# Band gaps of crystals with the rock-salt structure

Calculations with HSE06@PBE in GPAW 26.7.0 were carried out for 9 crystals with the rock-salt structure, and the resulting band gaps are collected in the table. The crystal structures had been relaxed beforehand with PBEsol, a different method from the one used here. Unlike the other columns, the mean atomic mass is taken from the formula rather than from the calculations.

\begin{tabular}{lrr}
\hline
crystal & mean atomic mass (u) & band gap (eV) \\
\hline
AgI & 117.4 & 1.50 \\
AgBr & 93.9 & 1.94 \\
CaTe & 83.8 & 2.33 \\
AgCl & 71.7 & 2.34 \\
TlF & 111.7 & 2.88 \\
KH & 20.1 & 4.48 \\
KBr & 59.5 & 5.59 \\
AlN & 20.5 & 5.98 \\
LiF & 13.0 & 11.44 \\
\hline
\end{tabular}

A higher mean atomic mass mostly goes together with a smaller band gap in this table. An exception is found for TlF and CaTe: TlF has the higher mean atomic mass of the two (111.7 u against 83.8 u), yet its band gap is larger (2.88 eV against 2.33 eV).

The series AgCl 2.34 eV, AgBr 1.94 eV, AgI 1.50 eV differs only in one element, taken from successive rows of the same group. The band gap falls steadily along it. The largest band gap in the table is found for LiF (11.44 eV), and the smallest band gap for AgI (1.50 eV). Of the crystals listed, 3 contain silver. Their mean band gap is 1.93 eV, against 5.45 eV for the remainder.